Using VASP 6.6.1 at the r2SCAN+D4 level, we computed the band gap, density and mean nearest-neighbour distance of 14 crystals that contain selenium. The table collects these results.

```
crystal               band gap (eV)  density (g/cm³)  mean nearest-neighbour distance (Å)
K4SeS (R-3m)                  2.599            2.086                               3.2214
Na2Se (antifluorite)          2.712            2.685                               2.9279
CsKSe (half-Heusler)          2.213            3.131                               3.5095
Al4Te2SeS (P3m1)              1.338            3.597                               2.5176
Mg3Te2Se (P3m1)               2.539            3.666                               2.6716
In2SeS (P-6m2)                1.006            5.000                               2.5850
LiInSe2 (R-3m)                1.268            5.436                               2.7662
CdSe (wurtzite)               1.114            5.555                               2.6474
Zn3CdTe2Se2 (Pm)              1.126            5.615                               2.5277
GaSe (rock salt)              0.000            6.113                               2.7232
TeSe3 (R-3c)                  0.000            6.147                               2.8182
Bi2Sb2Te3Se3 (C2/m)           0.218            6.829                               2.8982
Hg6TeSe3S2 (P3m1)             0.000            7.765                               2.6302
Hg4Te3Se (R3m)                0.000            7.803                               2.7723
```

Although Al4Te2SeS and Mg3Te2Se agree closely in density (3.597 g/cm³ and 3.666 g/cm³), the band gap of Al4Te2SeS is 1.338 eV and that of Mg3Te2Se is 2.539 eV. Compare the density with the band gap: where the first is higher, the second is usually smaller. The tendency does not hold for Zn3CdTe2Se2 and In2SeS. The density of Zn3CdTe2Se2 is higher, 5.615 g/cm³ against 5.000 g/cm³, but its band gap, 1.126 eV, is larger than that of In2SeS, 1.006 eV.

These results do not establish that each crystal can be made. Some of the structures here exist only on paper.